This table gives 7 crystals of space group P-3m1 that contain silver with their volume per atom and density, calculated in UPET 0.3.1 with PET-OMat-S. Mean atomic mass is taken from the formula alone.

| crystal | mean atomic mass (u) | volume per atom (Å³) | density (g/cm³) |
|---|---|---|---|
| K3AgSe2O8 | 36.5 | 17.3 | 3.5 |
| LiAg | 57.4 | 17.9 | 5.3 |
| Al3Ag2 | 59.3 | 18.3 | 5.4 |
| Ag3Bi2PS6 | 80.4 | 21.0 | 6.4 |
| CsAg3O2 | 81.4 | 27.6 | 4.9 |
| Ag3Bi2AsS6 | 84.1 | 21.5 | 6.5 |
| Ag3Bi2SbS6 | 88.0 | 22.2 | 6.6 |

The volume per atom of CsAg3O2, 27.6 Å³, is the largest in the table. That of K3AgSe2O8, 17.3 Å³, is the smallest. Mean atomic mass tends to be higher where volume per atom is larger. CsAg3O2 and Ag3Bi2AsS6 go against this: CsAg3O2 has the larger volume per atom (27.6 Å³ against 21.5 Å³) but the lower mean atomic mass (81.4 u against 84.1 u). Replacing one element by the next of its group, going down, raises volume per atom each time: Ag3Bi2PS6 21.0 Å³, Ag3Bi2AsS6 21.5 Å³, Ag3Bi2SbS6 22.2 Å³.